The maximum shift of a host atom and outward shift of the neighbours of point defects in crystals that contain antimony

The table below lists the maximum shift of a host atom and outward shift of the neighbours of 14 point defects in crystals that contain antimony. I calculated all values with MACE-MPA-0 in MACE.

```
crystal      crystal structure                                                                   defect  max. shift of a host atom (Å)  mean outward shift of neighbours (Å)
GaBSb2                     R3m                                       Sb-on-B antisite, cell of 28 atoms                            0.6                                 0.479
EuOs4Sb12                 Im-3                                             Sb vacancy, cell of 33 atoms                            0.5                                 0.220
Al8Sb3As2P3               P3m1              Sb-on-Al antisite (next to 1 As and 3 Sb), cell of 48 atoms                            0.2                                 0.209
AlGa4InSb6                P3m1                        Sb-on-Ga antisite (site 4 of 4), cell of 36 atoms                            0.2                                 0.198
Al4SbP3                    R3m                         Al-on-P antisite (site 2 of 3), cell of 32 atoms                            0.2                                 0.107
AlGa3Sb2As2                R3m              As-on-Ga antisite (next to 3 As and 1 Sb), cell of 32 atoms                            0.1                                 0.068
Ru3Sb               Cu3Au type                                      Sb-on-Ru antisite, cell of 32 atoms                            0.2                                 0.037
Cu4SbAs                   P4mm               Cu vacancy (next to 1 As, 4 Cu and 4 Sb), cell of 23 atoms                            0.1                                -0.010
BeAuSb                  Cmc2_1                                      Be-on-Au antisite, cell of 24 atoms                            0.2                                -0.098
Ga5Sb2AsP2                  Cm                        Ga-on-Sb antisite (site 2 of 2), cell of 30 atoms                            0.2                                -0.169
Al2InSb3                  P3m1                               Al vacancy (site 2 of 2), cell of 23 atoms                            0.2                                -0.224
Ga3In2Sb2P3                R3m               P-on-Sb antisite (next to 3 Ga and 1 In), cell of 30 atoms                            0.4                                -0.231
GaInSbP                    R3m  Ga vacancy, −0.75% biaxial strain in the (0001) plane, cell of 27 atoms                            0.4                                -0.342
In2SbP                     R3m                               Sb vacancy (site 1 of 2), cell of 31 atoms                            0.7                                -0.605
```

There is no clear tendency linking the maximum shifts of a host atom and the outward shifts of the neighbours of these crystals. I find the largest outward shift of the neighbours for the Sb-on-B antisite in GaBSb2, 0.479 Å, and the smallest for the Sb vacancy in In2SbP, -0.605 Å.